## Table of distance to the site's neighbours and change in volume per atom for point defects in crystals that contain selenium

Data: distance to the site's neighbours and change in volume per atom of 19 point defects in crystals that contain selenium, each value calculated in MACE with MACE-MPA-0.

```
crystal        crystal structure                                        defect  mean distance to neighbours (Å)  change in volume (%)
LaY3Se4                    Pm-3m                                        25% Sr                             2.93                   0.5
Zn6SeS5                       Cm                    Sb-doped, cell of 24 atoms                             2.53                   3.3
CdSe                    wurtzite                     W-doped, cell of 36 atoms                             2.46                  -0.6
Pb5Se4S                     R-3m                    Al-doped, cell of 30 atoms                             2.70                  -2.4
Zn3Hg3Te2Se3S               P31m                    Ga-doped, cell of 36 atoms                             2.58                   0.6
ZnCuAgSnSe4                  I-4                    Hf-doped, cell of 32 atoms                             2.55                  -0.4
Zn3Ga2Se6                     R3                     S-doped, cell of 33 atoms                             2.41                  -1.0
FeSe2                       Pnnm                    Sb-doped, cell of 24 atoms                             2.52                   2.0
NaCrSe2                     R-3m                                      14.3% Mg                             2.72                   0.9
KNaLi2Se2                   P4mm  25% P, +1% biaxial strain in the (001) plane                             2.66                  -0.1
PbSe                   rock salt                                        25% Bi                             3.10                  -1.0
InAgSe2                     R-3m                    Al-doped, cell of 28 atoms                             2.64                  -1.5
PdSe2                       Pa-3                    As-doped, cell of 24 atoms                             2.53                  -0.8
Tl3AsSe3                     R3m                     P-doped, cell of 28 atoms                             2.26                  -0.9
Zn3Al2Se6                     R3                                      8.33% In                             2.63                   0.5
Y2MgSe4                   spinel                                      12.5% Hf                             2.72                  -1.8
GaCuSe2                    I-42d                     B-doped, cell of 40 atoms                             2.14                  -2.5
Sn2Pb2SeS3                   R3m                     P-doped, cell of 32 atoms                             2.87                  -0.7
MgZnSe2                     P3m1                    Ga-doped, cell of 36 atoms                             2.51                  -0.4
```

Highest value of distance to the site's neighbours: PbSe with 25% Bi, 3.10 Å. Lowest value: B-doped GaCuSe2, 2.14 Å. Sorting by the distance to the site's neighbours does not give any clear pattern in the change in volume per atom. For the 3 crystals that contain lead, the distance to the site's neighbours averages 2.89 Å, compared with 2.55 Å for all others. Sb-doped FeSe2 and As-doped PdSe2 have nearly the same distance to the site's neighbours (2.52 Å and 2.53 Å) but clearly different values of change in volume per atom (2.0 % and -0.8 %).